Selected films that contain scandium and their calculated electron affinity, band gap, ionisation energy and mean nearest-neighbour distance

The following table presents the electron affinity, band gap, ionisation energy and mean nearest-neighbour distance of 9 films that contain scandium, as calculated with PBEsol using the unnamed code.

<table>
<tr><th>crystal</th><th>crystal structure</th><th>film</th><th>electron affinity (eV)</th><th>band gap (eV)</th><th>ionisation energy (eV)</th><th>mean nearest-neighbour distance (Å)</th></tr>
<tr><td>YScInN3(11-20)</td><td>P3m1</td><td>6.6 Å</td><td>2.93</td><td>0.91</td><td>3.8</td><td>2.14</td></tr>
<tr><td>Y2ScInN4(010)</td><td>C2/m</td><td>6.7 Å</td><td>2.86</td><td>0.88</td><td>3.7</td><td>2.14</td></tr>
<tr><td>Sc4InN5(110)</td><td>C2/m</td><td>12.1 Å</td><td>3.04</td><td>0.92</td><td>4.0</td><td>2.11</td></tr>
<tr><td>GdScO3(11-20)</td><td>–</td><td>7 Å, Sc at the surface</td><td>2.33</td><td>2.65</td><td>5.0</td><td>2.05</td></tr>
<tr><td>ScTaO4(110)</td><td>P2/c</td><td>7.3 Å</td><td>3.31</td><td>3.50</td><td>6.8</td><td>1.88</td></tr>
<tr><td>YSc2Cu3O6(11-20)</td><td>–</td><td>10 Å, Y at the surface</td><td>1.43</td><td>1.93</td><td>3.4</td><td>1.87</td></tr>
<tr><td>CuScO2(11-20)</td><td>R-3m</td><td>8.0 Å</td><td>1.99</td><td>2.19</td><td>4.2</td><td>1.87</td></tr>
<tr><td>ScVO4(101)</td><td>I4_1/a</td><td>8.8 Å</td><td>3.89</td><td>2.65</td><td>6.5</td><td>1.77</td></tr>
<tr><td>ScAl2B3N6(11-20)</td><td>–</td><td>8 Å, Sc at the surface</td><td>1.29</td><td>1.92</td><td>3.2</td><td>1.61</td></tr>
</table>

The ionisation energy and the band gap vary largely in the same direction: a higher ionisation energy usually coincides with a larger band gap. One deviation concerns YScInN3(11-20) and YSc2Cu3O6(11-20). The ionisation energy is higher for YScInN3(11-20), at 3.8 eV against 3.4 eV, but the band gap of YScInN3(11-20), 0.91 eV, is smaller than that of YSc2Cu3O6(11-20), 1.93 eV. Among the crystals in the table, 3 contain indium. Their mean band gap is 0.90 eV, compared with 2.47 eV for the remainder.